The table lists the maximum atomic spin moment and gap between filled and empty levels of 12 point defects in crystals that contain germanium. All values were calculated with HSE06@PBE in GPAW. Before these calculations, the structures had been relaxed with a different method, PBEsol.

| crystal | crystal structure | defect | max. spin moment of an atom (μB) | gap between filled and empty levels (eV) |
|---|---|---|---|---|
| Rb2GeSe3 | C2/m | 5.56% I | 0.135 | 0.8 |
| SiGeS4 | I-4 | Cl-doped, cell of 30 atoms | 0.167 | 1.1 |
| Si2GeN4 | Pm | 12.5% Bi | 0.145 | 1.3 |
| Ga2In2GeO8 | Cm | Hg-doped, cell of 26 atoms | 0.203 | 1.4 |
| SiGeN2O | Cm | Sb-doped, cell of 30 atoms | 0.191 | 1.4 |
| Si5GeN8 | Pm | 12.5% C | 0.223 | 1.5 |
| Si3Ge2SnN8 | Pm | 6.25% C | 0.233 | 2.0 |
| Si3Ge3N8 | Cc | C-doped, cell of 28 atoms | 0.243 | 2.1 |
| Li2ZnGeO4 | Pc | 12.5% N | 0.278 | 2.2 |
| Hf2SiGeO8 | I-4 | Nb-doped, cell of 24 atoms | 0.739 | 2.6 |
| SiGeO4 | C222_1 | Si vacancy, cell of 23 atoms | 0.594 | 2.8 |
| Si3GeO8 | C2/m | 6.25% N | 0.292 | 2.9 |

There is a trend in the table. Crystals with a larger gap between filled and empty levels tend to have a larger maximum atomic spin moment. An exception is Si3GeO8 with 6.25% N. Its gap between filled and empty levels is larger than that of Nb-doped Hf2SiGeO8, at 2.9 eV against 2.6 eV. Its maximum atomic spin moment is smaller, though, at 0.292 μB against 0.739 μB. Of all the crystals, Nb-doped Hf2SiGeO8 has the largest maximum atomic spin moment (0.739 μB). Rb2GeSe3 with 5.56% I has the smallest maximum atomic spin moment (0.135 μB). 6 crystals in the table contain oxygen. Their mean maximum atomic spin moment is 0.383 μB. The other crystals have a mean maximum atomic spin moment of 0.191 μB.